For 9 crystals that contain vanadium we calculated the volume per atom, elastic constant C44 and minimum optical phonon frequency with PET-OMat-S, using UPET. The results are collected in the table below.

```
crystal     structure  volume per atom (Å³)  C44 (GPa)  min. optical phonon at Γ (cm⁻¹)
VMoSi    half-Heusler                16.956       2.02                              161
Hf2VC3         I4/mmm                11.469     154.35                              134
VWSi     half-Heusler                17.292       0.74                              171
ZrV4N5           R-3m                 9.427     168.27                              110
V3S2              R32                14.379      65.96                              167
VWSi3Ge          P4mm                13.728     162.57                              140
HfV2      cubic Laves                16.277       2.77                               61
V3In3N8           P-6                15.168      16.48                             -152
HfV2WN4          P3m1                 9.889     198.98                               59
```

The highest elastic constant C44 in the table belongs to HfV2WN4, and the lowest elastic constant C44 belongs to VWSi. In most rows, a larger volume per atom is paired with a lower elastic constant C44. Treat this as a tendency, not a rule. VWSi3Ge and Hf2VC3 go against this tendency. The volume per atom of VWSi3Ge (13.728 Å³) is larger than that of Hf2VC3 (11.469 Å³), yet its elastic constant C44 (162.57 GPa) is higher than the elastic constant C44 of Hf2VC3 (154.35 GPa). A reminder for anyone new to these tables: phonon frequencies printed as negative numbers are imaginary frequencies. Their presence tells us that the structure is not stable in this form.